The table below lists the calculated maximum shift of a host atom and outward shift of the neighbours of 12 copper vacancies. All values were obtained with PBEsol in VASP 6.6.1.

| crystal | crystal structure | defect | max. shift of a host atom (Å) | mean outward shift of neighbours (Å) |
|---|---|---|---|---|
| TaNbCu6Te8 | P-42m | Cu vacancy (site 1 of 3), cell of 31 atoms | 0.061 | -0.06 |
| TiNbAl5Cu | P4/mmm | Cu vacancy, cell of 31 atoms | 0.054 | 0.00 |
| YZnCuP2 | P3m1 | Cu vacancy, cell of 29 atoms | 0.066 | 0.03 |
| GaInCu2O4 | P-3m1 | Cu vacancy, cell of 31 atoms | 0.115 | 0.07 |
| LaCu4Pd | R3m | Cu vacancy (11-fold site), cell of 23 atoms | 0.183 | 0.01 |
| CsCu4S3 | P4/mmm | Cu vacancy, cell of 31 atoms | 0.136 | -0.03 |
| Cu | fcc | Cu vacancy, cell of 26 atoms | 0.025 | -0.02 |
| SrCu2Sb2 | P4/nmm | Cu vacancy (5-fold site), cell of 29 atoms | 0.235 | -0.09 |
| AlInCu2O4 | P2/m | Cu vacancy (site 2 of 2), cell of 31 atoms | 0.106 | 0.08 |
| Al2CuAgSe4 | I-4 | Cu vacancy, cell of 31 atoms | 0.137 | -0.12 |
| GaCuO2 | R-3m | Cu vacancy, cell of 27 atoms | 0.074 | 0.02 |
| CuI | zinc blende | Cu vacancy, cell of 31 atoms | 0.062 | -0.06 |

No clear connection between the maximum shift of a host atom and the outward shift of the neighbours emerges from these values. The maximum shift of a host atom of the Cu vacancy in CsCu4S3 (0.136 Å) is close to that of the Cu vacancy in Al2CuAgSe4 (0.137 Å), whereas their outward shift of the neighbours is clearly different (-0.03 Å and -0.12 Å). Among these crystals, the Cu vacancy in SrCu2Sb2 has the largest maximum shift of a host atom at 0.235 Å, while the Cu vacancy in Cu has the smallest at 0.025 Å.